This page collects calculated change in volume per atom, substitution energy and distance to the site's neighbours for 9 arsenic-doped crystals. The calculations used PBE as implemented in VASP.

\begin{tabular}{lrrrrr}
\hline
crystal & crystal structure & defect & change in volume (\%) & substitution energy (eV) & mean distance to neighbours (Å) \\
\hline
ZnCdO2 & R3m & As-doped, cell of 28 atoms & 4.009 & 4.34 & 2.503 \\
Si7C & P-43m & As-doped, cell of 32 atoms & 4.002 & -1.46 & 2.501 \\
Si3C & R3m & As-doped, cell of 28 atoms & 3.303 & 1.03 & 2.421 \\
MgHgS2 & R3m & As-doped, cell of 28 atoms & 1.111 & 2.73 & 2.593 \\
W4Si7Ge & Amm2 & As-doped, cell of 24 atoms & 1.079 & 1.16 & 2.692 \\
BaAl2P2 & P6\_3/mmc & As-doped, cell of 30 atoms & 0.775 & 0.13 & 2.561 \\
MoP & WC type & As-doped, cell of 36 atoms & 0.701 & 1.03 & 2.517 \\
YPtSb & half-Heusler & As-doped, cell of 24 atoms & -0.846 & 0.35 & 2.860 \\
Ga2InSb3 & P3m1 & As-doped, cell of 24 atoms & -1.713 & -0.08 & 2.624 \\
\hline
\end{tabular}

The change in volume per atom is largest for As-doped ZnCdO2 and smallest for As-doped Ga2InSb3, with values of 4.009 % and -1.713 %. The distance to the site's neighbours mostly runs against the change in volume per atom. A crystal whose change in volume per atom is larger usually has a smaller distance to the site's neighbours. Compare As-doped ZnCdO2 and As-doped Si3C: the change in volume per atom of As-doped ZnCdO2 is larger (4.009 % against 3.303 %), while its distance to the site's neighbours of 2.503 Å is larger than the 2.421 Å of As-doped Si3C. Crystals that contain silicon (3 of them) average 2.795 % in change in volume per atom, compared with 0.673 % for the remaining entries.

The defects are neutral, and their energies are for atoms exchanged with the pure elements.